Crystals that contain titanium: density, formation energy and mean nearest-neighbour distance

The table lists the density, formation energy and mean nearest-neighbour distance of 18 crystals that contain titanium, calculated with rVV10 in the unnamed code.

```
crystal	density (g/cm³)	formation energy (eV/atom)	mean nearest-neighbour distance (Å)
TiV3O8 (P2/m)	4.44	-2.7115	1.9279
MgTiGe2O5 (P3m1)	3.82	-1.9748	1.9922
Ca2TiSnO6 (P4mm)	4.17	-2.7882	2.0282
TiTaMo2O8 (Pmm2)	6.41	-2.2319	2.0471
TiSnPb2O6 (P4mm)	7.76	-2.0166	2.0696
ZrTiSe2S4 (Pm)	4.14	-1.1102	2.3900
TiPtS4 (C2/m)	5.20	-0.8781	2.4467
Ti2CrSe2S4 (P3m1)	4.02	-1.0683	2.4491
Ti2MoSe2S4 (P3m1)	4.40	-1.0633	2.4713
ZrTi3Se4S4 (Cm)	4.22	-1.3076	2.5067
TiMo2Sn2S10 (P-3m1)	4.26	-0.6976	2.5135
TiTeS (Cm)	4.71	-0.9395	2.5599
TiSnSe2S2 (P3m1)	4.61	-0.7909	2.5868
TiMo3Te4S4 (P3m1)	6.02	-0.5654	2.5939
TiAl2GaSb4 (P-4m2)	4.41	-0.0318	2.7140
HfTiGe2Te8 (Cm)	6.41	-0.3680	2.7716
TiMo3Te8 (P-6m2)	6.95	-0.2597	2.7771
TiSnTe4 (P3m1)	6.01	-0.3155	2.9124
```

The mean nearest-neighbour distance ranges from 1.9279 Å for TiV3O8 to 2.9124 Å for TiSnTe4. Crystals with a larger mean nearest-neighbour distance mostly have a higher formation energy. Compare ZrTi3Se4S4 and TiPtS4: ZrTi3Se4S4 has the larger mean nearest-neighbour distance (2.5067 Å, 2.4467 Å), but the lower formation energy (-1.3076 eV/atom, -0.8781 eV/atom).